For 6 crystals that contain lead, we calculated minimum direct gaps with TASK, using VASP 6.6.1. The results are given in the following table. The geometries were taken from an earlier relaxation with r2SCAN+rVV10. Note on the table: the mean atomic mass follows from the formula and is not an output of the calculations.

| crystal | structure | minimum direct gap (eV) | mean atomic mass (u) |
|---|---|---|---|
| Pb2TeSe | Pmn2_1 | 1.427 | 155.2 |
| PbSe | P4/nmm | 1.442 | 143.1 |
| PbS | rock salt | 1.440 | 119.6 |
| PbS | P4/nmm | 1.697 | 119.6 |
| PbO | P6_3mc | 3.193 | 111.6 |
| PbO | P4/nmm | 3.526 | 111.6 |

- There is a general tendency for the minimum direct gap to be smaller in crystals whose mean atomic mass is higher.
- An exception is found in PbSe and PbS (rock salt). The mean atomic mass is 143.1 u for PbSe and 119.6 u for PbS (rock salt), so PbSe has the higher mean atomic mass, while its minimum direct gap, 1.442 eV, is larger than that of PbS (rock salt), 1.440 eV.
- The minimum direct gap ranges from 1.427 eV for Pb2TeSe to 3.526 eV for PbO (P4/nmm).